Minimum direct gap, electron affinity and ionisation energy of films that contain silicon

We used GPAW 26.7.0 with PBE0@PBE to calculate the minimum direct gap, electron affinity and ionisation energy of 15 films that contain silicon, and the table summarizes what came out. Each structure was first relaxed with PBEsol, and these calculations started from the result.

```
crystal       crystal structure                             film  minimum direct gap (eV)  electron affinity (eV)  ionisation energy (eV)
Ca4SiGe(101)             P4/mmm                            4.1 Å                     1.73                     1.7                     3.3
Si2Ge(010)                 C2/m                  7.8 Å, H-capped                     2.54                     2.8                     5.4
SiGe(001)                  C2/m                 13.4 Å, H-capped                     2.46                     3.1                     5.4
KAgSiO3(001)               C2/c                           10.0 Å                     4.48                     1.1                     5.4
Si3H(111)                     –  9 Å, H-capped, H at the surface                     3.16                     3.2                     5.5
SiC(10-10)               P6_3mc                  5.3 Å, H-capped                     4.89                     1.2                     6.1
MgSiN2(010)              Pna2_1                           16.2 Å                     5.32                     1.7                     6.8
Si3N4(0001)              P6_3/m                            5.8 Å                     4.46                     3.0                     7.5
Si2N2O(110)              Cmc2_1                            4.7 Å                     5.81                     2.5                     8.1
Si5S2O8(001)                  –            9 Å, S at the surface                     5.00                     3.3                     8.3
HfSiO4(110)            I4_1/amd                           11.6 Å                     7.16                     2.4                     9.6
SiGeO4(001)                P2_1                           14.1 Å                     5.63                     4.3                     9.9
SiO2(0001)               P3_221                            5.5 Å                     6.31                     3.8                    10.0
SnSiO4(110)              C222_1                           10.2 Å                     5.26                     5.1                    10.1
K2SiF6(110)               Fm-3m                            5.7 Å                     9.66                     0.8                    10.5
```

The largest minimum direct gap in the table belongs to K2SiF6(110), at 9.66 eV, while Ca4SiGe(101) has the smallest, at 1.73 eV. The ionisation energy tends to follow the minimum direct gap, being higher for most crystals whose minimum direct gap is larger.

A counterexample is Si2N2O(110), whose minimum direct gap (5.81 eV) is larger than that of SnSiO4(110) (5.26 eV) but whose ionisation energy (8.1 eV) is lower than the value for SnSiO4(110) (10.1 eV). A further case is KAgSiO3(001) compared with Si3H(111): the minimum direct gap of KAgSiO3(001) is larger (4.48 eV against 3.16 eV), and still its ionisation energy of 5.4 eV is lower than the 5.5 eV found for Si3H(111). For the 4 crystals that contain germanium, the mean minimum direct gap comes to 3.09 eV, and for the rest it comes to 5.59 eV. MgSiN2(010) and SnSiO4(110) have nearly the same minimum direct gap (5.32 eV and 5.26 eV), yet their ionisation energy differs clearly, 6.8 eV against 10.1 eV.